A table of point defects in crystals that contain vanadium with their outward shift of the neighbours, defect formation energy and maximum shift of a host atom

We start from a table of 8 point defects in crystals that contain vanadium. The columns give the outward shift of the neighbours, defect formation energy and maximum shift of a host atom, which were obtained from PET-MAD-S 1.6 calculations run in UPET.

| crystal | crystal structure | defect | mean outward shift of neighbours (Å) | defect formation energy (eV) | max. shift of a host atom (Å) |
|---|---|---|---|---|---|
| TaNb2VC3 | R3m | Ta vacancy, cell of 27 atoms | 0.0 | 5.039 | 0.113 |
| NbVC2 | R-3m | Nb vacancy, cell of 27 atoms | 0.0 | 4.611 | 0.072 |
| Ta2VC3 | P-3m1 | Ta vacancy, cell of 23 atoms | 0.0 | 4.365 | 0.123 |
| VWSi2Ge2 | Amm2 | Ge-on-V antisite, cell of 36 atoms | 0.1 | 3.803 | 0.134 |
| TaVC2 | P4/mmm | V vacancy, cell of 31 atoms | 0.0 | 3.800 | 0.115 |
| HfTiVN3 | P3m1 | Ti vacancy, cell of 23 atoms | 0.0 | 2.911 | 0.170 |
| V | bcc | V vacancy, cell of 31 atoms | −0.1 | 2.619 | 0.122 |
| V3Si | Pm-3n | V vacancy, cell of 31 atoms | 0.0 | 1.821 | 0.160 |

Now compare defect formation energy with maximum shift of a host atom. On the whole, the crystals with a higher defect formation energy are the ones whose maximum shift of a host atom is smaller. Compare the Ta vacancy in Ta2VC3 and the V vacancy in TaVC2. The Ta vacancy in Ta2VC3 has the higher defect formation energy, 4.365 eV against 3.800 eV. But its maximum shift of a host atom, 0.123 Å, is larger than the 0.115 Å of the V vacancy in TaVC2. Among the crystals, 4 contain carbon. Their defect formation energy averages 4.454 eV, and that of the other crystals averages 2.788 eV. We treat the defects as neutral and take the energies for atoms exchanged with the pure elements.